**Point defects in crystals that contain zirconium and their change in volume per atom and distance to the site's neighbours**

This table covers 13 point defects in crystals that contain zirconium. For each, it gives the change in volume per atom and distance to the site's neighbours. We calculated them with PET-MAD-S 1.6 in UPET.

| crystal | crystal structure | defect | change in volume (%) | mean distance to neighbours (Å) |
|---|---|---|---|---|
| ZrN | NiAs type | 12.5% P | 6.79 | 2.460 |
| Zr2W2C3 | R3m | P-doped, cell of 28 atoms | 3.14 | 2.436 |
| ZrSiC2 | P6_3mc | La-doped, cell of 32 atoms | 2.33 | 2.342 |
| Zr2Hf2C3 | R3m | 8.33% Cl | 2.11 | 2.518 |
| ZrV2 | cubic Laves | Sc-doped, cell of 24 atoms | 0.18 | 3.114 |
| Zr2Hf2CN3 | R-3m | 8.33% O | 0.09 | 2.378 |
| ZrHf2N2 | R3m | H-doped, cell of 35 atoms | −0.01 | 2.338 |
| ZrSiO4 | I4_1/amd | 12.5% Sc | −0.03 | 2.225 |
| ZrGa3 | I4/mmm | 6.67% Al | −0.13 | 2.899 |
| ZrTiSi2 | Pmn2_1 | 25% Hf, −3% biaxial strain in the (001) plane | −0.33 | 2.727 |
| Zr4CN3 | R-3m | Sc-doped, cell of 32 atoms | −0.38 | 2.326 |
| ZrGeO4 | I4_1/a | 25% Si | −1.44 | 1.664 |
| ZrHfMo4 | F-43m | 25% Cr | −2.97 | 2.619 |

Knowing the distance to the site's neighbours of a crystal here says little about its change in volume per atom. Of all crystals here, Sc-doped ZrV2 has the largest distance to the site's neighbours, with 3.114 Å. At the other end is ZrGeO4 with 25% Si, with 1.664 Å.